Calculated transverse speed of sound, elastic constant C33 and elastic constant C12 for crystals of three elements

Transverse speed of sound, elastic constant C33 and elastic constant C12 of 10 crystals of three elements, from SevenNet-l3i5 calculations in SevenNet 0.13.0.

```
crystal,structure,transverse speed of sound (km/s),C33 (GPa),C12 (GPa)
Na3AsSe3,R3c,1.3,15.9,16.01
GaInSb2,R3m,1.7,52.0,23.72
Mg3Al2S6,R3,3.0,67.9,25.10
AlTlSb2,P-4m2,1.4,46.5,27.89
MnNiTe2,R-3m,1.9,110.4,85.75
Fe2BiP,P-6m2,1.8,175.6,108.35
ZrZnP,P-62m,2.0,181.3,123.49
Al2NiRu,P4/mmm,2.5,210.9,140.65
Ti3Co8W,R3m,2.9,319.3,147.21
TiTaCo6,P-6m2,2.4,329.8,193.73
```

Transverse speed of sound ranges from 1.3 km/s for Na3AsSe3 to 3.0 km/s for Mg3Al2S6. Transverse speed of sound and elastic constant C33 tend to rise together in this table. Mg3Al2S6 and ZrZnP go against this. Mg3Al2S6 has the higher transverse speed of sound (3.0 km/s against 2.0 km/s) but a lower elastic constant C33 (67.9 GPa against 181.3 GPa).